## Table of maximum atomic spin moment and formation energy for crystals that contain oxygen

This table collects calculated maximum atomic spin moment and formation energy for 12 crystals that contain oxygen, obtained with PBE+U in VASP 6.6.1.

| crystal | max. spin moment of an atom (μB) | formation energy (eV/atom) |
|---|---|---|
| Ca3V2O7 (Cmc2_1) | 1.0 | -3.012 |
| BaCrSiO5 (C2/c) | 2.4 | -2.819 |
| Nb3Cr2Sb3O14 (R-3m) | 3.0 | -2.195 |
| Tl2NiAsO4 (P2_1) | 1.0 | -1.217 |
| Li14MnFeO9 (P1) | 4.5 | -2.001 |
| KBaMnO3 (Cmce) | 3.8 | -2.223 |
| Sr4Mn9O17 (C2) | 4.4 | -2.315 |
| VCo2MoO8 (C2/m) | 2.8 | -1.701 |
| VMn5O8 (C2/m) | 4.6 | -2.147 |
| Zn2CrNi3O8 (R-3m) | 2.7 | -1.506 |
| Li2VGeO4 (Pmn2_1) | 2.7 | -2.204 |
| La3Mn5SnO14 (P321) | 4.2 | -2.511 |

Averaged over the 5 crystals that contain manganese, the maximum atomic spin moment is 4.3 μB, compared with 2.2 μB for the rest. No clear tendency links the maximum atomic spin moment of these crystals to their formation energy.